This entry records the maximum gap near the Fermi level and maximum shift of a host atom of 9 point defects in crystals that contain tellurium. The values came from PBE calculations run in GPAW 26.7.0.

\begin{tabular}{lrrrr}
\hline
crystal & crystal structure & defect & max. gap near the Fermi level (eV) & max. shift of a host atom (Å) \\
\hline
ZnHgTeS & R3m & Te interstitial, cell of 29 atoms & 0.211 & 0.95 \\
Ga2TeSe & – & Se-on-Ga antisite (next to 1 Ga and 3 Se), sheet, cell of 36 atoms & 0.987 & 0.47 \\
HfSnTe4 & I-4 & Sn vacancy, −1.2\% biaxial strain in the (001) plane, cell of 29 atoms & 0.302 & 1.27 \\
ZnTe & zinc blende & Te interstitial, cell of 33 atoms & 0.896 & 1.39 \\
Cd5HgTe3S3 & Pm & Te vacancy (site 2 of 3), cell of 23 atoms & 0.449 & 0.80 \\
Ge2TeS & Pm & S vacancy, +0.8\% biaxial strain in the (001) plane, cell of 31 atoms & 0.278 & 1.65 \\
BaTe & rock salt & Ba vacancy, cell of 31 atoms & 1.746 & 0.10 \\
GeTe & R3m & Ge vacancy, cell of 31 atoms & 0.609 & 0.14 \\
MoTeS & – & Te-on-S antisite, sheet, cell of 36 atoms & 1.135 & 0.14 \\
\hline
\end{tabular}

In most cases, a crystal with a larger maximum gap near the Fermi level showed a smaller maximum shift of a host atom. One case ran the other way: the Te interstitial in ZnTe, with the larger maximum gap near the Fermi level (0.896 eV against 0.211 eV for the Te interstitial in ZnHgTeS), had a maximum shift of a host atom of 1.39 Å, larger than the 0.95 Å of the Te interstitial in ZnHgTeS. Of the crystals in the table, the S vacancy in Ge2TeS had the largest maximum shift of a host atom (1.65 Å) and the Ba vacancy in BaTe the smallest maximum shift of a host atom (0.10 Å).